Below you will find 17 crystals that contain aluminium, each with its band gap and volume per atom as calculated in GPAW 26.7.0 with r2SCAN+D3(BJ).

| crystal | structure | band gap (eV) | volume per atom (Å³) |
|---|---|---|---|
| LaAlTe3 | P3m1 | 0.79 | 35.90 |
| AlIn3Sb4 | Pmm2 | 0.61 | 32.96 |
| InAlSb2 | P3m1 | 0.96 | 31.60 |
| AlIn2As3 | P3m1 | 0.79 | 26.08 |
| AlSe | P6_3mc | 1.47 | 24.84 |
| BaAl4 | I4/mmm | 0.00 | 23.31 |
| Al4As3P | Cm | 1.77 | 22.04 |
| AlGa3P4 | P-43m | 1.91 | 20.31 |
| Al3BAs4 | P-43m | 0.86 | 20.22 |
| GaAlAs2 | P4/mmm | 0.00 | 18.31 |
| AlB7P8 | P-6m2 | 0.34 | 16.97 |
| AlP | WC type | 0.00 | 16.38 |
| Al2PN | P3m1 | 0.00 | 14.84 |
| AlB5P2N4 | Amm2 | 0.00 | 11.86 |
| AlB5PN5 | P3m1 | 0.00 | 10.14 |
| AlB7N8 | P-6m2 | 2.94 | 9.81 |
| AlB5N6 | P-62m | 4.43 | 9.42 |

If you sort the crystals by band gap, the volume per atom jumps around without any clear trend.